### Table of maximum atomic spin moment and maximum gap near the Fermi level for point defects in crystals that contain silicon

The table below gives maximum atomic spin moment and maximum gap near the Fermi level for 9 point defects in crystals that contain silicon, all calculated with vdW-DF2 using SIESTA. Structure relaxation was done earlier with r2SCAN, and I kept those structures here.

| crystal | crystal structure | defect | max. spin moment of an atom (μB) | max. gap near the Fermi level (eV) |
|---|---|---|---|---|
| Si | diamond | Co-doped, cell of 32 atoms | 0.6 | 0.3 |
| SiGe3Sn2N8 | R3m | Sn vacancy (6-fold site), cell of 27 atoms | 0.5 | 0.3 |
| Si2Ge3SnN8 | Pm | N interstitial, cell of 29 atoms | 0.5 | 0.9 |
| CdSiN2 | Pna2_1 | C-doped, cell of 32 atoms | 0.4 | 1.0 |
| MgSiAs2 | I-42d | Ge-doped, cell of 32 atoms | 0.5 | 1.1 |
| In2Si2O7 | C2/m | Pb-doped, cell of 33 atoms | 0.2 | 2.0 |
| SiGe3O8 | C2 | 8.33% Bi | 0.3 | 2.1 |
| Si3N4 | P31c | C-doped, cell of 28 atoms | 0.7 | 3.3 |
| YScSiO5 | C2 | Y interstitial, cell of 33 atoms | 0.5 | 3.7 |

I see no clear relation between maximum gap near the Fermi level and maximum atomic spin moment in this table.